For 7 point defects in crystals that contain phosphorus, the change in volume per atom, distance to the site's neighbours and density of states near the Fermi level were computed at the r2SCAN level in VASP and are listed here.

```
crystal,crystal structure,defect,change in volume (%),mean distance to neighbours (Å),DOS within 0.4 eV of the Fermi level (states/eV per atom)
AlGa2Sb2P,P3m1,"As-doped, cell of 24 atoms",-2.10,2.48,0.04
YP,rock salt,6.25% Zr,-1.57,2.74,0.11
ZrOsP,P-62m,11.1% Ta,-0.23,2.96,0.35
In2PN,R3m,"C-doped, cell of 28 atoms",-0.11,2.24,0.13
ZrNiP2,P4/nmm,"S-doped, cell of 32 atoms",0.30,2.69,0.47
Al2PN,R-3m,"S-doped, cell of 28 atoms",0.50,2.44,0.15
CuPdP,P-62m,16.7% S,1.36,2.58,0.40
```

The change in volume per atom ranged from -2.10 % for As-doped AlGa2Sb2P to 1.36 % for CuPdP with 16.7% S. Crystals with a higher density of states near the Fermi level mostly had a larger change in volume per atom as well, though not in every case. An exception to this was found in ZrOsP with 11.1% Ta compared with C-doped In2PN: 0.35 states/eV per atom against 0.13 states/eV per atom for the density of states near the Fermi level, which is higher for ZrOsP with 11.1% Ta, but -0.23 % against -0.11 % for the change in volume per atom, which is smaller for ZrOsP with 11.1% Ta.